Table of net spin moments per atom for crystals that contain oxygen

Listed here are 14 crystals that contain oxygen with their net spin moments per atom. The values were calculated with PBE, using FLEUR. Structural relaxation had been carried out earlier with PBEsol. Mean atomic masses are derived from the formulae, not from the calculations.

```
crystal	structure	mean atomic mass (u)	net moment per atom (μB)
Li2MnO2	P-3m1	20.16	1.0
MgCoO2	P3m1	28.81	0.7
V2ZnO4	I4_1/amd	33.04	0.0
ZnCr2O4	spinel	33.34	0.9
FeCo2O4	spinel	33.96	0.6
NbMnO4	Cmmm	35.31	0.7
MnO	R-3m	35.47	0.0
SrMnCO2	Pmmm	37.31	0.0
HfVO4	P2_1/c	48.90	0.2
HfMnO3	R3c	56.29	1.0
PrO2	I4_1/amd	57.64	0.3
Ba2MnWO6	Fm-3m	60.94	0.5
GdZnPO	R-3m	67.40	1.8
LaGdO3	P3m1	68.83	1.4
```

V2ZnO4 and ZnCr2O4 have almost the same mean atomic mass (33.04 u and 33.34 u), but their net spin moments per atom differ clearly: 0.0 μB against 0.9 μB. The values give no sign of a systematic link between the mean atomic mass and the net spin moment per atom.

It should be borne in mind that calculations of this sort cannot establish whether all of these crystals can be made. Some exist only on paper.